PBE+U calculations with VASP 6.6.1 were performed for 7 crystals that contain fluorine, and the resulting formation energy, net spin moment per atom and volume per atom are given in the table.

| crystal | structure | formation energy (eV/atom) | net moment per atom (μB) | volume per atom (Å³) |
|---|---|---|---|---|
| Ba2Ni3F10 | C2/m | -3.10 | 0.00 | 13.79 |
| KMnPdF5 | Imma | -2.48 | 0.00 | 16.45 |
| CoNiCuF6 | P4_2nm | -2.16 | 0.00 | 11.71 |
| Cs4Mg3CoF12 | R-3m | -3.28 | 0.15 | 16.47 |
| CsRb2V2F9 | P6_3/mmc | -3.18 | 0.29 | 18.61 |
| BaEu3Cl4F4 | P4mm | -3.57 | 1.75 | 21.30 |
| YNiF6 | P4_2/mcm | -3.12 | 0.38 | 12.24 |

In most cases, the net spin moment per atom is smaller where the formation energy is higher. One counterexample is found in YNiF6, whose formation energy is higher than that of Cs4Mg3CoF12 (-3.12 eV/atom against -3.28 eV/atom) while its net spin moment per atom is larger (0.38 μB against 0.15 μB).

Calculations of this kind do not indicate whether all of the listed crystals can be prepared, and some have been proposed only in theory.